### Computed maximum shift of a host atom and defect formation energy for point defects in crystals that contain carbon

Here we have 13 point defects in crystals that contain carbon, and for each one the table lists the maximum shift of a host atom and defect formation energy, all calculated with PBE in VASP 6.6.1.

| crystal | crystal structure | defect | max. shift of a host atom (Å) | defect formation energy (eV) |
|---|---|---|---|---|
| Si3C2 | R-3m | C vacancy (site 2 of 2), cell of 39 atoms | 0.187 | 3.28 |
| MoSiC2 | R3m | O interstitial, cell of 29 atoms | 0.501 | −0.15 |
| TaNbC | P3m1 | Nb-on-Ta antisite, cell of 27 atoms | 0.007 | 0.14 |
| Nb3CN2 | P-6m2 | B interstitial, cell of 25 atoms | 0.065 | −1.24 |
| TiMoC | P3m1 | Mo vacancy, cell of 26 atoms | 0.057 | 3.94 |
| Si5SnC6 | P3m1 | C interstitial, cell of 37 atoms | 0.750 | 5.13 |
| Nb5CN4 | I4/m | Nb vacancy (next to 2 C and 4 N), cell of 29 atoms | 0.248 | 0.67 |
| Ti2Ta2NbC5 | C2/m | Ti vacancy, cell of 29 atoms | 0.096 | 5.74 |
| SiSnC2 | P3m1 | Sn vacancy (site 3 of 3), cell of 35 atoms | 0.186 | 5.60 |
| Zn3CS | R32 | S vacancy, cell of 29 atoms | 0.328 | 2.91 |
| Sc3GaC | Pm-3m | Ga vacancy, cell of 34 atoms | 0.100 | 3.66 |
| WSiC2 | P6_3mc | H interstitial, cell of 33 atoms | 0.073 | −0.12 |
| SiC | I-4m2 | C vacancy, +1% biaxial strain in the (001) plane, cell of 31 atoms | 0.084 | 4.13 |

If we look down the maximum shift of a host atom column, the C interstitial in Si5SnC6 has the largest maximum shift of a host atom, 0.750 Å, while the Nb-on-Ta antisite in TaNbC has the smallest maximum shift of a host atom, 0.007 Å. Here the maximum shift of a host atom doesn't say much about the defect formation energy, and the two don't line up in any clear way.

So all defects here are neutral, with energies for atoms exchanged with the pure elements.